### Crystals that contain silicon: density and volume per atom

What follows are calculated density and volume per atom for 17 crystals that contain silicon. I did the calculations in Quantum ESPRESSO at the revPBE level. I added the mean atomic mass for comparison, but it comes straight from the formula rather than from the calculations.

```
crystal             density (g/cm³)  volume per atom (Å³)  mean atomic mass (u)
IrSi (P2_13)                  13.43                 13.62                110.15
OsSi (CsCl type)              13.93                 13.01                109.16
ZrPtRuSi2 (I-4m2)              9.26                 15.90                 88.71
W3SiC4 (P-43m)                10.45                 12.47                 78.46
SiSn (zinc blende)             4.30                 28.32                 73.40
WSiC2 (P-4m2)                  8.16                 12.00                 58.99
CoSi (P2_13)                   6.59                 10.96                 43.51
WSi3C4 (P-43m)                 5.72                 11.46                 39.52
CoNi2Si6 (I4/mmm)              4.80                 13.26                 38.31
NiSi2 (fluorite)               4.66                 13.65                 38.29
Si2GeC (P-4m2)                 3.79                 15.44                 35.20
TiSi2 (Fddd)                   4.02                 14.31                 34.68
SiGeO4 (Cmmm)                  5.08                  8.97                 27.45
MgSiN2 (R-3m)                  3.84                  8.70                 20.10
MgSiN2 (I-42d)                 3.06                 10.93                 20.10
SiO2 (I4_1/amd)                3.73                  8.92                 20.03
SiO2 (P2_13)                   2.06                 16.11                 20.03
```

OsSi comes out on top in density at 13.93 g/cm³, while SiO2 (P2_13) sits at the bottom with 2.06 g/cm³. There is a loose tendency for crystals with a higher density to have a higher mean atomic mass too. One case that goes against this is WSi3C4 and SiSn: WSi3C4 has the higher density of the two (5.72 g/cm³ against 4.30 g/cm³), yet its mean atomic mass of 39.52 u is lower than the 73.40 u of SiSn. Although the atoms of SiSn are heavier than those of WSi3C4, each takes up more room (28.32 Å³ against 11.46 Å³), and that is why SiSn is the less dense of the two. SiGeO4 is another exception: its density is higher than that of NiSi2 (5.08 g/cm³ against 4.66 g/cm³), yet its mean atomic mass is lower (27.45 u against 38.29 u). For NiSi2 the volume per atom is 13.65 Å³, against 8.97 Å³ for SiGeO4. That is what makes NiSi2 less dense, even with its heavier atoms. I averaged the density separately: 3.62 g/cm³ for the 3 crystals that contain oxygen, and 6.86 g/cm³ for the rest.